## Table of effective electron mass and band gap for crystals of space group P-4m2

Below are 8 crystals of space group P-4m2. Their effective electron mass and band gap were computed at the PBEsol level with SIESTA. The crystal structures were relaxed beforehand with r2SCAN. One column is not a calculated result. The mean atomic mass follows from the formula of each crystal. We note that PBEsol usually underestimates band gaps compared with measurement.

| crystal | electron mass (mₑ) | mean atomic mass (u) | band gap (eV) |
|---|---|---|---|
| CsKAl2F8 | 0.568 | 31 | 6.6 |
| YAl2Ga3N6 | 0.262 | 36 | 1.6 |
| Al2Ga3InN6 | 0.202 | 38 | 1.6 |
| Zr3HfO8 | 0.819 | 48 | 4.0 |
| TaAsO4 | 0.477 | 53 | 0.5 |
| Zr3HfS8 | 0.169 | 59 | 0.7 |
| AlInAs2 | 0.061 | 73 | 0.8 |
| TaBiO4 | 0.851 | 76 | 1.1 |

Compare any two crystals in the table. In most cases, the one with the larger band gap has the lower mean atomic mass. TaBiO4 and TaAsO4 run against this tendency. Although TaBiO4 has the larger band gap (1.1 eV, compared with 0.5 eV for TaAsO4), its mean atomic mass of 76 u is higher than the 53 u of TaAsO4. Look at the column for the band gap. Its largest entry, 6.6 eV, is that of CsKAl2F8. Its smallest entry, 0.5 eV, is that of TaAsO4.